Below are the maximum shift of a host atom, outward shift of the neighbours, gap between filled and empty levels and defect formation energy of 16 oxygen vacancies. Each value comes from a PBEsol calculation carried out in VASP.

| crystal | crystal structure | defect | max. shift of a host atom (Å) | mean outward shift of neighbours (Å) | gap between filled and empty levels (eV) | defect formation energy (eV) |
|---|---|---|---|---|---|---|
| MgH4C4O4 | C2 | O vacancy (site 2 of 2), cell of 25 atoms | 0.86 | -0.44 | 2.53 | 5.0 |
| In2SiGeO7 | Cm | O vacancy (site 3 of 5), cell of 32 atoms | 0.55 | -0.37 | 2.37 | 3.9 |
| CuScO2 | R-3m | O vacancy, cell of 27 atoms | 0.32 | -0.32 | 1.55 | 5.4 |
| Zr2SiGeO8 | P-4m2 | O vacancy (next to 1 Ge and 1 Zr), cell of 23 atoms | 0.41 | -0.29 | 3.73 | 4.2 |
| CdO | Imm2 | O vacancy, −1% biaxial strain in the (110) plane, cell of 31 atoms | 0.28 | -0.26 | 1.09 | 2.3 |
| TiGeO4 | Cmmm | O vacancy (next to 1 Ge and 2 Ti), cell of 23 atoms | 0.69 | -0.15 | 1.11 | 4.5 |
| MgZnGa4O8 | F-43m | O vacancy (next to 3 Ga and 1 Zn), cell of 27 atoms | 0.34 | -0.10 | 1.23 | 5.0 |
| Zn2AlGa3O8 | R-3m | O vacancy (next to 1 Al, 2 Ga and 1 Zn), cell of 27 atoms | 0.34 | -0.09 | 1.55 | 5.2 |
| BeO | wurtzite | O vacancy, cell of 35 atoms | 0.05 | -0.05 | 4.64 | 1.9 |
| Mg4ZnCdO6 | Cm | O vacancy (next to 1 Cd and 3 Mg), cell of 35 atoms | 0.46 | -0.05 | 1.81 | 4.5 |
| HfO2 | P2_1/c | O vacancy (3-fold site), cell of 23 atoms | 0.07 | -0.01 | 0.91 | 1.2 |
| MgGeO3 | R32 | O vacancy (next to 2 Ge and 2 Mg), cell of 39 atoms | 0.19 | 0.00 | 1.47 | 5.4 |
| SiGe3O8 | C2/m | O vacancy (site 3 of 3), cell of 35 atoms | 0.29 | 0.00 | 2.33 | 4.5 |
| Y2TeO2 | I4/mmm | O vacancy, cell of 24 atoms | 0.04 | 0.04 | 0.06 | 6.4 |
| Cd2Sb2O7 | Fd-3m | O vacancy (4-fold site), cell of 43 atoms | 0.08 | 0.08 | 0.00 | 3.4 |
| WMoO6 | P4cc | O vacancy (next to 1 Mo), cell of 31 atoms | 0.60 | 0.60 | 0.00 | 2.4 |

Knowing the defect formation energy of one of these crystals tells us little about its outward shift of the neighbours. The highest defect formation energy belongs to the O vacancy in Y2TeO2 (6.4 eV) and the lowest to the O vacancy in HfO2 (1.2 eV). Each defect is neutral, and its energy assumes that atoms are exchanged with the pure elements.